Below are the density of states near the Fermi level and Fermi velocity of 9 crystals of space group P-6m2 that contain nitrogen. These were computed, not measured. We used MS2 as run in VASP. The geometries came from an earlier relaxation with PBE. The mean atomic mass was not a result of the calculations. It followed from the formula.

```
crystal  mean atomic mass (u)  DOS within 0.2 eV of the Fermi level (states/eV per atom)  mean Fermi velocity (×10⁵ m/s)
MnMoN2                     45                                                       0.47                            1.68
Ti2IN                      59                                                       0.74                            2.40
ZrMoN2                     54                                                       0.45                            2.60
Ti2BrN                     47                                                       0.59                            2.71
ZrWN2                      76                                                       0.17                            2.80
ZrVN2                      43                                                       0.50                            3.01
Zr2NCl                     58                                                       0.36                            4.14
VMoN2                      44                                                       0.48                            4.30
TaMoN2                     76                                                       0.47                            4.55
```

Of all the crystals, TaMoN2 reached the highest Fermi velocity: 4.55 ×10⁵ m/s. MnMoN2 had the lowest Fermi velocity: 1.68 ×10⁵ m/s. We looked for a link between Fermi velocity and density of states near the Fermi level. The table showed none that was clear.